Values of electron affinity and minimum direct gap in films that contain boron

The table below lists the electron affinity and minimum direct gap of 9 films that contain boron, all calculated with PBEsol in the unnamed code.

```
crystal	crystal structure	film	electron affinity (eV)	minimum direct gap (eV)
TaBO4(100)	I4_1/amd	9.3 Å	4.3	3.1
Sr2MgB2O6(100)	C2/m	3.9 Å	1.4	2.7
Ga4BSb2As3(11-20)	R3m	4.0 Å	3.8	1.5
InBP2(11-20)	R3m	3.6 Å	4.2	1.2
B2PN(11-20)	P3m1	7.2 Å	4.0	1.1
GaBSb2(11-20)	R3m	8.0 Å	4.4	0.7
AlB2AsP2(11-20)	P3m1	6.7 Å	4.8	0.5
In2BAs3(100)	Imm2	7.8 Å	4.3	0.5
AlIn2BN4(100)	I-4	11.4 Å	4.7	0.5
```

The 3 crystals that contain indium have a mean minimum direct gap of 0.7 eV, the others one of 1.6 eV. The electron affinity and the minimum direct gap mostly move in opposite directions here, with a larger electron affinity usually meaning a smaller minimum direct gap. An example that does not fit is TaBO4(100), whose electron affinity of 4.3 eV is larger than the 4.0 eV of B2PN(11-20), while its minimum direct gap, at 3.1 eV, is larger than the 1.1 eV of B2PN(11-20).